## Calculated elastic constant C44, elastic constant C12, lattice parameter a and shear modulus of crystals with the fcc structure

The following 9 crystals with the fcc structure are shown with elastic constant C44, elastic constant C12, lattice parameter a and shear modulus. The calculations used PET-MAD-S 1.6 and were run in UPET 0.3.1.

```
crystal	C44 (GPa)	C12 (GPa)	a (Å)	shear modulus (GPa)
Cu	66	115.8	3.58	44.2
Re	212	185.3	3.89	192.3
Ru	211	191.8	3.79	152.9
Ir	206	173.1	3.85	181.9
Ag	43	72.3	4.12	30.1
Au	26	106.7	4.15	22.1
Mg	28	33.7	4.51	15.8
Sc	32	38.8	4.67	20.0
Y	23	27.8	5.11	17.5
```

A higher shear modulus goes with a higher elastic constant C12 in most cases here. Re and Ru go against this. The shear modulus of Re is higher, 192.3 GPa against 152.9 GPa. Yet its elastic constant C12 is lower, 185.3 GPa against 191.8 GPa. Of these crystals, Ru has the highest elastic constant C12, at 191.8 GPa. Y has the lowest elastic constant C12, at 27.8 GPa.